Listed below are 7 crystals of space group I4_1md that contain oxygen together with their maximum zone-centre phonon frequency without LO shift, minimum direct gap, lattice parameter a and minimum optical phonon frequency. These values were obtained from calculations with PBEsol performed in the unnamed code.

```
crystal  max. phonon at Γ, no LO shift (cm⁻¹)  minimum direct gap (eV)  a (Å)  min. optical phonon at Γ (cm⁻¹)
SiGeO4                                  878.3                      3.0  6.099                              183
TiSiO4                                  872.4                      1.6  6.178                              -77
SnSiO4                                  853.6                      2.4  6.381                               79
GeSnO4                                  797.0                      1.1  6.526                              119
TiSnO4                                  755.9                      1.7  6.621                               72
HfTiO4                                  797.6                      2.6  6.669                               64
HfSnO4                                  767.9                      2.2  6.789                               65
```

- Crystals with a higher maximum zone-centre phonon frequency without LO shift generally had a smaller lattice parameter a.
- A comparison of HfTiO4 and GeSnO4 gave a contrary result: HfTiO4 had a higher maximum zone-centre phonon frequency without LO shift (797.6 cm⁻¹, against 797.0 cm⁻¹ for GeSnO4), but its lattice parameter a was larger (6.669 Å, against 6.526 Å).
- For the rest of the table the mean lattice parameter a was 6.651 Å, whereas for the 3 crystals that contain silicon it was 6.219 Å.
- The largest lattice parameter a in the table was found for HfSnO4 (6.789 Å), the smallest for SiGeO4 (6.099 Å).

As was conventional, the table reported imaginary phonon frequencies as negative values. A structure with such a frequency was not stable in the form in which it was computed.